Computed volume per atom and formation energy of selected crystals that contain boron

The table lists the volume per atom and formation energy of 13 crystals that contain boron, calculated with rSCAN in GPAW 26.7.0.

| crystal | volume per atom (Å³) | formation energy (eV/atom) |
|---|---|---|
| InBSbP (P3m1) | 21.697 | 0.0482 |
| GaBSbP (P3m1) | 19.276 | -0.0916 |
| CuBSe2 (I-42d) | 16.904 | -0.1835 |
| GaBP2 (R3m) | 16.017 | -0.2083 |
| CuBSeS (P-4) | 15.441 | -0.3101 |
| CuBSeS (I2_12_12_1) | 15.411 | -0.3131 |
| CuBS2 (I-42d) | 14.059 | -0.4634 |
| SrAl2B2O7 (R32) | 13.957 | -3.0648 |
| InBPN (P3m1) | 13.802 | -0.2428 |
| GaBPN (P3m1) | 11.904 | -0.4964 |
| BP (zinc blende) | 11.633 | -0.4854 |
| LaB6 (Pm-3m) | 10.184 | -0.6194 |
| ReB2 (P6_3/mmc) | 9.052 | -0.4567 |

A larger volume per atom mostly goes with a higher formation energy in this table. One case against the trend: for SrAl2B2O7 the volume per atom is 13.957 Å³ and the formation energy is -3.0648 eV/atom, for ReB2 the volume per atom is 9.052 Å³ and the formation energy is -0.4567 eV/atom. The larger volume per atom here comes with the lower formation energy. Although CuBS2 and SrAl2B2O7 are close in volume per atom (14.059 Å³ and 13.957 Å³), the formation energy of CuBS2 is -0.4634 eV/atom and that of SrAl2B2O7 is -3.0648 eV/atom. SrAl2B2O7 sits at the bottom in formation energy with -3.0648 eV/atom. InBSbP sits at the top with 0.0482 eV/atom.